Calculated density, maximum atomic spin moment and mean nearest-neighbour distance for crystals that contain hafnium

Below you'll find density, maximum atomic spin moment and mean nearest-neighbour distance for 9 crystals that contain hafnium. These are calculated values. I used the unnamed code with rVV10. The mean atomic mass is not a result of the runs. It comes from the formula.

| crystal | structure | density (g/cm³) | mean atomic mass (u) | max. spin moment of an atom (μB) | mean nearest-neighbour distance (Å) |
|---|---|---|---|---|---|
| HfCuGe2O5 | P3m1 | 5.77 | 51.92 | 0.079 | 2.0348 |
| Sr2HfRuO6 | P4/mmm | 6.76 | 55.08 | 1.120 | 2.1825 |
| HfVPd3S10 | Cm | 4.91 | 57.95 | 0.719 | 2.4135 |
| HfVS4 | C2/m | 4.85 | 59.61 | 0.990 | 2.4488 |
| Hf3VS8 | P-3m1 | 5.40 | 70.24 | 1.103 | 2.5294 |
| ZrHfV2Se8 | C2/m | 5.92 | 83.61 | 1.267 | 2.5960 |
| HfVPd3Se10 | Cm | 6.68 | 89.23 | 0.802 | 2.5486 |
| ZrHf2VSe8 | P-3m1 | 6.36 | 94.24 | 1.290 | 2.6711 |
| HfMoTe2Se2 | P2/m | 7.36 | 114.60 | 0.467 | 2.7057 |

There is a rough trend. A higher mean atomic mass mostly comes with a larger mean nearest-neighbour distance. The trend breaks for HfVPd3Se10 and ZrHfV2Se8. Their mean atomic masses are 89.23 u and 83.61 u, their mean nearest-neighbour distances 2.5486 Å and 2.5960 Å. So HfVPd3Se10 has the higher mean atomic mass but a smaller mean nearest-neighbour distance. For mean nearest-neighbour distance, HfMoTe2Se2 is at the top with 2.7057 Å. HfCuGe2O5 is at the bottom with 2.0348 Å.